**Maximum zone-centre phonon frequency without LO shift, density and elastic constant C44 across crystals that contain iron**

This brief covers 20 crystals that contain iron. For each, it gives maximum zone-centre phonon frequency without LO shift, density and elastic constant C44. The values come from PET-OMat-S calculations run in UPET 0.3.1.

```
crystal,structure,"max. phonon at Γ, no LO shift (cm⁻¹)",density (g/cm³),C44 (GPa)
FeNiC2O6,R-3,1378.25,3.992,42.94
Sc2AlFeO6,R3,646.42,4.189,86.88
CsFeMoP2,I-4m2,347.28,4.994,20.38
PrFeS3,cubic perovskite,343.65,5.142,18.26
ScFe3B2,P6/mmm,648.65,6.119,136.43
SrFe2PbO6,P4/mmm,506.50,6.937,87.06
Ce2FeRuSi2,P-4m2,374.69,7.137,12.71
Fe3Co2,I4/mmm,283.97,8.232,119.75
FeCoNi2,R-3m,284.14,8.762,76.79
FeCoNi6,P4/mmm,275.18,8.890,130.25
MnFe2Co,R-3m,269.82,8.916,82.83
Fe3Co3Pd,R3,259.81,8.918,38.47
MnFe3Co10,P3m1,269.12,8.971,71.00
Fe5Ni,P-6m2,288.25,8.972,99.72
Mn3Fe3Pt2,P-4m2,242.12,11.587,110.12
Fe4W,I4/m,252.39,11.690,140.45
Fe2Co3Au3,P4mm,230.74,13.072,65.61
FeCoNi3Pt3,P-4m2,242.12,14.089,108.83
Fe2PdPt5,I4/mmm,219.13,16.686,102.68
MnFe2Pt9,P4/mmm,197.42,17.754,102.96
```

Sorting by density roughly reverses the order by maximum zone-centre phonon frequency without LO shift. The crystals with a higher density mostly show a lower maximum zone-centre phonon frequency without LO shift. The trend fails for Fe5Ni and FeCoNi6. By density, Fe5Ni is ahead: 8.972 g/cm³ against 8.890 g/cm³. By maximum zone-centre phonon frequency without LO shift, the result is higher for Fe5Ni: 288.25 cm⁻¹ against 275.18 cm⁻¹. ScFe3B2 and CsFeMoP2 form another exception. ScFe3B2 has the higher density, at 6.119 g/cm³ against 4.994 g/cm³. Yet its maximum zone-centre phonon frequency without LO shift is higher, at 648.65 cm⁻¹ against 347.28 cm⁻¹. The 4 crystals that contain platinum have a mean density of 15.029 g/cm³. The others average 7.808 g/cm³. For density, MnFe2Pt9 leads with 17.754 g/cm³. FeNiC2O6 comes last with 3.992 g/cm³.